We calculated the mean nearest-neighbour distance and longitudinal speed of sound of 16 crystals of three elements with PET-OMAD-S, using UPET, and the results are collected in the table.

| crystal | mean nearest-neighbour distance (Å) | longitudinal speed of sound (km/s) |
|---|---|---|
| CdGeO3 (R-3) | 1.9549 | 5.9 |
| LiNbO2 (P6_3/mmc) | 2.1090 | 7.1 |
| ScAlN2 (R-3m) | 2.1098 | 10.0 |
| Ti2CN (P4/mmm) | 2.1213 | 9.7 |
| GaBSb2 (P3m1) | 2.3758 | 4.4 |
| Ru4Si3Sn (R3) | 2.4323 | 5.8 |
| Ti3Mo3Si4 (Amm2) | 2.4649 | 7.2 |
| RuOsSi2 (P4/mmm) | 2.5313 | 6.1 |
| AlCu2Ag (Pm) | 2.5648 | 4.6 |
| Cu2AgPt (R-3m) | 2.6511 | 4.3 |
| MgPtSb (half-Heusler) | 2.7172 | 3.9 |
| W2GeSn3 (Cm) | 2.7662 | 4.8 |
| CdSnSb2 (I-42d) | 2.8043 | 3.6 |
| RbInSe2 (R-3m) | 2.9350 | 3.4 |
| NaMgSb (P4/nmm) | 2.9760 | 3.7 |
| Rb6Te2Se (Immm) | 3.5121 | 2.6 |

There is an inverse tendency here: a larger mean nearest-neighbour distance usually comes with a lower longitudinal speed of sound. The tendency does not always hold. For Ti2CN the mean nearest-neighbour distance is 2.1213 Å, for CdGeO3 it is 1.9549 Å. The longitudinal speed of sound of Ti2CN is 9.7 km/s, which is higher than the 5.9 km/s of CdGeO3. Among the crystals, 4 contain antimony. Their mean longitudinal speed of sound is 3.9 km/s, whereas that of the others is 6.0 km/s.